## Table of distance to the site's neighbours and change in volume per atom: lead-doped crystals that contain oxygen

Listed here are the distance to the site's neighbours and change in volume per atom of 11 lead-doped crystals that contain oxygen, as obtained from PET-OMat-S calculations run in UPET.

\begin{tabular}{lrrrr}
\hline
crystal & crystal structure & defect & mean distance to neighbours (Å) & change in volume (\%) \\
\hline
GeO2 & P4\_2/mnm & Pb-doped, cell of 24 atoms & 2.12 & 6.252 \\
AlFe2O4 & spinel & Pb-doped, cell of 28 atoms & 2.26 & 7.791 \\
ScAl2InO6 & R3 & Pb-doped, cell of 40 atoms & 2.29 & 6.520 \\
Sc3GaO6 & R-3 & Pb-doped, cell of 40 atoms & 2.31 & 3.695 \\
ScAlO3 & R32 & Pb-doped, cell of 40 atoms & 2.32 & 3.896 \\
MgO & rock salt & Pb-doped, cell of 54 atoms & 2.36 & 3.874 \\
In2Si2O7 & C2/m & Pb-doped, cell of 33 atoms & 2.40 & 2.161 \\
LiInO & P4/mmm & Pb-doped, cell of 24 atoms & 2.40 & 1.758 \\
Ba3MoO6 & C2/m & Pb-doped, cell of 40 atoms & 2.54 & -1.260 \\
LaBiO3 & R3c & Pb-doped, cell of 30 atoms & 2.56 & 0.449 \\
SrTiO3 & P4mm & Pb-doped, cell of 30 atoms & 2.84 & 0.848 \\
\hline
\end{tabular}

On the whole, a larger distance to the site's neighbours goes together with a smaller change in volume per atom in this table. The tendency does not hold for Pb-doped SrTiO3 and Pb-doped Ba3MoO6. With 2.84 Å against 2.54 Å, Pb-doped SrTiO3 has the larger distance to the site's neighbours, but with 0.848 % against -1.260 %, its change in volume per atom is larger.